Given below are mean nearest-neighbour distance, ionisation energy and minimum direct gap of 12 films with (11-20) faces, as calculated with r2SCAN using VASP 6.6.1.

| crystal | crystal structure | film | mean nearest-neighbour distance (Å) | ionisation energy (eV) | minimum direct gap (eV) |
|---|---|---|---|---|---|
| ZnCdSe2(11-20) | R3m | 6.2 Å | 2.46 | 5.916 | 2.084 |
| Cs2O(11-20) | R-3m | 10.3 Å | 2.71 | 2.165 | 1.145 |
| NaCNO(11-20) | R3m | 3.5 Å | 1.46 | 6.899 | 5.717 |
| MgZnTe2(11-20) | P3m1 | 4.4 Å | 2.61 | 6.086 | 3.358 |
| NaInSe2(11-20) | R-3m | 6.0 Å | 2.69 | 4.911 | 1.400 |
| MgGeSb2(11-20) | P3m1 | 4.4 Å | 2.60 | 5.303 | 1.127 |
| MgZnSeS(11-20) | R3m | 6.0 Å | 2.35 | 6.211 | 3.052 |
| KClO3(11-20) | R3m | 5.7 Å | 1.74 | 6.889 | 6.315 |
| GaBN2(11-20) | P3m1 | 5.7 Å | 1.56 | 5.352 | 2.248 |
| Na2PdC2(11-20) | P-3m1 | 8.9 Å | 1.89 | 3.743 | 0.843 |
| In2SbAs(11-20) | P3m1 | 8.9 Å | 2.67 | 5.128 | 1.230 |
| Al2PN(11-20) | R3m | 5.2 Å | 1.96 | 5.389 | 1.226 |

Of all entries, KClO3(11-20) has the largest minimum direct gap (6.315 eV) and Na2PdC2(11-20) the smallest (0.843 eV). A higher ionisation energy mostly goes with a larger minimum direct gap here. Compare MgGeSb2(11-20) (ionisation energy 5.303 eV, minimum direct gap 1.127 eV) with NaInSe2(11-20) (ionisation energy 4.911 eV, minimum direct gap 1.400 eV). MgGeSb2(11-20) has the higher ionisation energy, yet the smaller minimum direct gap. Averaged over the 3 crystals that contain oxygen, the minimum direct gap is 4.392 eV. Over the remaining crystals it is 1.841 eV.